The numbers below are calculated, not measured. They give minimum optical phonon frequency, maximum zone-centre phonon frequency without LO shift and mean nearest-neighbour distance for 9 crystals of two elements, from BLYP runs in SIESTA.

| crystal | min. optical phonon at Γ (cm⁻¹) | max. phonon at Γ, no LO shift (cm⁻¹) | mean nearest-neighbour distance (Å) |
|---|---|---|---|
| HfO2 (P4_2/nmc) | −47 | 645.02 | 2.0766 |
| SnO2 (P4_2/nmc) | 98 | 642.86 | 2.1028 |
| V3Si (Pm-3n) | 35 | 310.80 | 2.4568 |
| CoRu (NiAs type) | 110 | 226.51 | 2.6061 |
| ZrO2 (P4_2/nmc) | 56 | 610.94 | 2.0970 |
| MgTi3 (Cu3Au type) | 123 | 287.57 | 2.9627 |
| CdO (P4_2/mnm) | 34 | 480.56 | 2.2112 |
| Ti3Cu (Cu3Au type) | 136 | 233.10 | 2.8353 |
| Si5C3 (P-43m) | 264 | 659.88 | 2.0366 |

There is a rough inverse trend. A larger mean nearest-neighbour distance mostly comes with a lower maximum zone-centre phonon frequency without LO shift. It doesn't hold for every pair. MgTi3 has a mean nearest-neighbour distance of 2.9627 Å and CoRu one of 2.6061 Å. Still, the maximum zone-centre phonon frequency without LO shift of MgTi3 (287.57 cm⁻¹) is higher than that of CoRu (226.51 cm⁻¹). The mean nearest-neighbour distance ranges from 2.0366 Å for Si5C3 to 2.9627 Å for MgTi3. A minus sign in the phonon table marks an imaginary frequency. Where you see one, the structure is not stable as given.